**Calculated lattice parameter b and volume per atom of crystals of space group P2_1 that contain germanium**

We calculate the lattice parameter b and volume per atom of 8 crystals of space group P2_1 that contain germanium with PBE in Quantum ESPRESSO 7.5, and the following table reports the results. The calculations do not produce the mean atomic mass. We obtain it from the formula.

```
crystal   b (Å)  mean atomic mass (u)  volume per atom (Å³)
TiGeAs2O   5.83                  57.3                 22.08
LiAgGeS3   6.37                  47.3                 21.86
GeSnO4     4.89                  42.6                 16.98
NiPdSiGe   6.06                  66.5                 14.47
Ru2SiGe    4.81                  75.7                 13.95
SiGeN2O    5.03                  28.9                 13.20
CoNiSiGe   4.58                  54.6                 11.95
Co2SiGe    4.53                  54.6                 11.64
```

- On the whole, the volume per atom grows with the lattice parameter b, although the trend admits exceptions.
- One exception concerns LiAgGeS3 and TiGeAs2O: LiAgGeS3 has the larger lattice parameter b, 6.37 Å compared with 5.83 Å, but its volume per atom, 21.86 Å³, is smaller than the 22.08 Å³ of TiGeAs2O.
- For the lattice parameter b, LiAgGeS3 marks the upper end of the table at 6.37 Å, and Co2SiGe marks the lower end at 4.53 Å.

Such calculations do not establish that all of these crystals can be made, and some of them have so far appeared only on paper.